The table below holds the work function, density of states near the Fermi level and surface energy of 14 films with (110) faces, obtained from LDA calculations performed in VASP.

```
crystal	crystal structure	film	work function (eV)	DOS within 0.2 eV of the Fermi level (states/eV per atom)	surface energy (J/m²)
ZrTi4N5(110)	I4/mmm	6.4 Å	3.026	0.4	1.57
HfC(110)	rock salt	6.5 Å	3.621	0.3	3.98
HfTi2(110)	C2/m	11.5 Å	3.666	1.3	2.20
TaMo4(110)	I4/m	9.9 Å	4.195	0.7	3.55
MnS(110)	rock salt	6.8 Å	4.631	0.9	0.95
TiNiCu(110)	I4mm	4.3 Å	4.639	0.9	2.06
NbNiSi(110)	half-Heusler	5.9 Å	4.773	0.6	2.23
MnNi2Sb(110)	Heusler	6.2 Å	4.787	0.7	1.41
Mo(110)	bcc	15.4 Å	4.851	0.8	3.28
NiSiAs(110)	half-Heusler	9.9 Å	4.967	0.5	0.85
Al2CoNi(110)	P4/mmm	9.9 Å	5.024	0.6	2.13
CoNiSiGe(110)	P4mm	4.4 Å	5.084	0.8	1.38
NiPtSi2(110)	P4mm	4.6 Å	5.193	0.2	1.04
Fe2CoNi(110)	Pmmm	7.9 Å	5.432	1.6	2.88
```

- With 1.6 states/eV per atom, Fe2CoNi(110) shows the highest density of states near the Fermi level. NiPtSi2(110) shows the lowest, with 0.2 states/eV per atom.
- The density of states near the Fermi level varies without a discernible dependence on the surface energy.
- HfTi2(110) (surface energy 2.20 J/m², density of states near the Fermi level 1.3 states/eV per atom) and NbNiSi(110) (surface energy 2.23 J/m², density of states near the Fermi level 0.6 states/eV per atom) match in surface energy but not in density of states near the Fermi level.